This page collects 7 crystals that contain boron together with their formation energy and entropy at 298 K, which we calculated with PBEsol using VASP 6.6.1.

```
crystal    structure  formation energy (eV/atom)  entropy at 298 K (J/(K·mol of atoms))
TiNb2B6         R-3m                       -0.92                                  11.27
YSc3B8        P6/mmm                       -0.80                                  12.21
TaV2B6          R-3m                       -0.74                                  12.46
MgHf2B6         R-3m                       -0.72                                  13.46
Y3ZrB8        P6/mmm                       -0.73                                  14.32
LuYCo6B4      P6/mmm                       -0.58                                  22.48
Sc6InSnB2      Fm-3m                       -0.53                                  28.97
```

On the whole, the entropy at 298 K follows the formation energy: where the formation energy is higher, the entropy at 298 K tends to be higher too. The tendency does not hold for MgHf2B6 and Y3ZrB8. Although the formation energy of MgHf2B6 is higher (-0.72 eV/atom against -0.73 eV/atom), its entropy at 298 K is lower than that of Y3ZrB8 (13.46 J/(K·mol of atoms) against 14.32 J/(K·mol of atoms)).